**Computed formation energy and mean nearest-neighbour distance in crystals of space group P-62m that contain nitrogen**

All formation energy and mean nearest-neighbour distance values in the following table come from MACE-MPA-0 calculations in MACE. The table covers 12 crystals of space group P-62m that contain nitrogen.

```
crystal    formation energy (eV/atom)  mean nearest-neighbour distance (Å)
Ta2VN3                         -0.970                               1.9852
Ta2MoN3                        -0.776                               2.0399
Ta2RuN3                        -0.719                               2.0831
Ta2CrN3                        -0.765                               2.0240
CrWN2                          -0.381                               2.0947
TaN                            -1.035                               2.0624
TaMo2N3                        -0.569                               2.1971
NbN                            -0.957                               2.0808
Ba2H3S6N                       -0.612                               1.7966
Ba2H3Se6N                      -0.465                               1.9394
Ta2NbN3                        -1.019                               2.0766
MoN                            -0.257                               2.0280
```

I find no clear connection between mean nearest-neighbour distance and formation energy among these crystals.